The density, lattice parameter a and formation energy shown for these 7 crystals of space group P4/mbm that contain boron come from PET-OMAD-S calculations run in UPET 0.3.1. The column of mean atomic mass is taken from the formula of each crystal.

| crystal | density (g/cm³) | a (Å) | mean atomic mass (u) | formation energy (eV/atom) |
|---|---|---|---|---|
| ScB2C2 | 3.4 | 5.263 | 18 | −0.415 |
| LaB2C2 | 5.4 | 5.375 | 37 | −0.347 |
| YB2C2 | 4.5 | 5.329 | 27 | −0.502 |
| Nb3B2 | 8.0 | 6.169 | 60 | −0.693 |
| V3B2 | 6.0 | 5.677 | 35 | −0.772 |
| Mo3B2 | 9.2 | 5.982 | 62 | −0.425 |
| Ta3B2 | 15.1 | 6.155 | 113 | −0.725 |

The lattice parameter a ranges from 5.263 Å for ScB2C2 to 6.169 Å for Nb3B2. The density and the lattice parameter a mostly rise together across the table.

Mo3B2 runs against this: its density is higher than that of Nb3B2 (9.2 g/cm³ against 8.0 g/cm³), yet its lattice parameter a is smaller (5.982 Å against 6.169 Å). A mean lattice parameter a of 5.322 Å holds for the 3 crystals that contain carbon, and one of 5.996 Å for the others.